Using UPET 0.3.1 at the PET-OMat-S+D3(BJ) level, we calculated the substitution energy and change in volume per atom of 8 point defects in crystals that contain molybdenum. The values are listed below.

| crystal | crystal structure | defect | substitution energy (eV) | change in volume (%) |
|---|---|---|---|---|
| Mo2TeS3 | P3m1 | As-doped, cell of 24 atoms | -0.015 | -1.38 |
| W3MoSe8 | Pmm2 | Cl-doped, cell of 24 atoms | 0.294 | -0.33 |
| WMo2Se3S3 | Cm | Br-doped, cell of 27 atoms | 0.508 | 0.32 |
| WMoTeS3 | P3m1 | Bi-doped, cell of 24 atoms | 0.823 | 0.32 |
| Mo2Se3S | P3m1 | I-doped, cell of 24 atoms | 0.971 | 1.83 |
| MoS2 | P6_3/mmc | P-doped, +1% biaxial strain in the (0001) plane, cell of 24 atoms | 1.526 | -0.55 |
| WMoTe2S2 | Cm | Sb-doped, cell of 36 atoms | 3.852 | 2.38 |
| MoSe2 | P6_3/mmc | Bi-doped, cell of 24 atoms | 4.725 | 4.62 |

The substitution energy ranges from -0.015 eV for As-doped Mo2TeS3 to 4.725 eV for Bi-doped MoSe2. The change in volume per atom and the substitution energy broadly move together. A crystal with a larger change in volume per atom will usually have a higher substitution energy, though not always. Compare Br-doped WMo2Se3S3 with P-doped MoS2: Br-doped WMo2Se3S3 has the larger change in volume per atom (0.32 % against -0.55 %) but the lower substitution energy (0.508 eV against 1.526 eV).

The defect energies are for neutral defects, with atoms exchanged with the pure elements.